## Table of maximum zone-centre phonon frequency without LO shift, formation energy and mean nearest-neighbour distance for crystals that contain cobalt

This table gives maximum zone-centre phonon frequency without LO shift, formation energy and mean nearest-neighbour distance for 8 crystals that contain cobalt. The values are not measured. They were calculated with PET-OMat-S, using UPET 0.3.1. Only the mean atomic mass does not come from the calculations. It is computed from the formula.

| crystal | structure | max. phonon at Γ, no LO shift (cm⁻¹) | mean atomic mass (u) | formation energy (eV/atom) | mean nearest-neighbour distance (Å) |
|---|---|---|---|---|---|
| CoAg | CsCl type | 207.2 | 83.40 | 0.529 | 2.657 |
| CoNi2Pd2 | R3m | 272.7 | 77.83 | 0.066 | 2.559 |
| Sr2CoWS6 | Fm-3m | 426.9 | 61.04 | -0.856 | 2.545 |
| Co6WMo | P4/mmm | 252.4 | 79.17 | -0.026 | 2.533 |
| Co6NiPt | P-6m2 | 269.1 | 75.92 | -0.039 | 2.482 |
| ZrCo5PtGe6 | Cmm2 | 335.6 | 78.21 | -0.325 | 2.465 |
| Mn2CrCo | Pmm2 | 308.8 | 55.20 | 0.030 | 2.455 |
| Co4RuSi10 | R-3m | 367.1 | 41.18 | -0.408 | 2.319 |

The mean atomic mass and the mean nearest-neighbour distance tend to rise together: a higher mean atomic mass usually goes with a larger mean nearest-neighbour distance. The tendency does not hold for ZrCo5PtGe6 and Sr2CoWS6. For ZrCo5PtGe6, the mean atomic mass is 78.21 u and the mean nearest-neighbour distance is 2.465 Å. For Sr2CoWS6, they are 61.04 u and 2.545 Å. So ZrCo5PtGe6 has the higher mean atomic mass but the smaller mean nearest-neighbour distance. The largest mean nearest-neighbour distance in the table belongs to CoAg (2.657 Å), and the smallest to Co4RuSi10 (2.319 Å).